# Calculated gap between filled and empty levels and maximum atomic spin moment for hydrogen vacancies

Calculated with PBEsol in Quantum ESPRESSO 7.5: gap between filled and empty levels and maximum atomic spin moment of 14 hydrogen vacancies.

| crystal | crystal structure | defect | gap between filled and empty levels (eV) | max. spin moment of an atom (μB) |
|---|---|---|---|---|
| Mg3CdH5F3 | Amm2 | H vacancy (site 2 of 2), cell of 23 atoms | 0.1 | 0.03 |
| Ba2H3NO6 | P-62m | H vacancy, cell of 23 atoms | 0.4 | 0.90 |
| LaYH6O6 | P-6 | H vacancy (site 2 of 2), cell of 27 atoms | 0.0 | 0.63 |
| NaH | rock salt | H vacancy, cell of 31 atoms | 0.3 | 0.01 |
| NaBH4 | P4_2/nmc | H vacancy, cell of 23 atoms | 1.3 | 0.09 |
| Si3H | – | H vacancy, sheet, cell of 31 atoms | 0.3 | 0.22 |
| AlHO2 | Pmn2_1 | H vacancy, cell of 31 atoms | 0.4 | 0.41 |
| CsHF2 | I4/mcm | H vacancy, cell of 31 atoms | 1.6 | 0.47 |
| Sr2H2BrCl | P4mm | H vacancy, cell of 23 atoms | 0.7 | 0.03 |
| NaHO | P2_1/m | H vacancy, cell of 23 atoms | 0.2 | 0.71 |
| CdGeH2O4 | Pm | H vacancy (site 2 of 2), cell of 31 atoms | 0.0 | 0.25 |
| BaLiH3 | cubic perovskite | H vacancy, cell of 39 atoms | 0.0 | 0.03 |
| CsKHCl | P4mm | H vacancy, cell of 31 atoms | 0.5 | 0.02 |
| RbH | rock salt | H vacancy, cell of 31 atoms | 0.3 | 0.01 |

Split the table into the 5 crystals that contain oxygen and the rest. The mean maximum atomic spin moment is 0.58 μB in the first group and 0.10 μB in the second. Sorting by maximum atomic spin moment does not bring out any clear order in gap between filled and empty levels.